Calculated mean nearest-neighbour distance and surface energy for films with (001) faces

Listed are 6 films with (001) faces with their mean nearest-neighbour distance and surface energy, as calculated with PET-OMAD-S in UPET.

| crystal | crystal structure | film | mean nearest-neighbour distance (Å) | surface energy (J/m²) |
|---|---|---|---|---|
| Al2O3(001) | C2/m | 10.9 Å | 1.77 | 1.7 |
| NiSi(001) | Pmmn | 18.7 Å | 2.34 | 1.9 |
| HfMoSi(001) | Pnma | 16.3 Å | 2.56 | 2.6 |
| Mg3Ru2(001) | P4_132 | 3.5 Å | 2.60 | 1.4 |
| HfGe2(001) | Cmcm | 3.8 Å | 2.61 | 1.4 |
| CaTe(001) | rock salt | 9.4 Å | 3.10 | 0.3 |

The highest surface energy is found for HfMoSi(001) and the lowest surface energy for CaTe(001), at 2.6 J/m² and 0.3 J/m². Crystals with a larger mean nearest-neighbour distance mostly have a lower surface energy. An exception: the mean nearest-neighbour distance of HfMoSi(001) is larger than that of Al2O3(001) (2.56 Å against 1.77 Å), whereas its surface energy is higher (2.6 J/m² against 1.7 J/m²).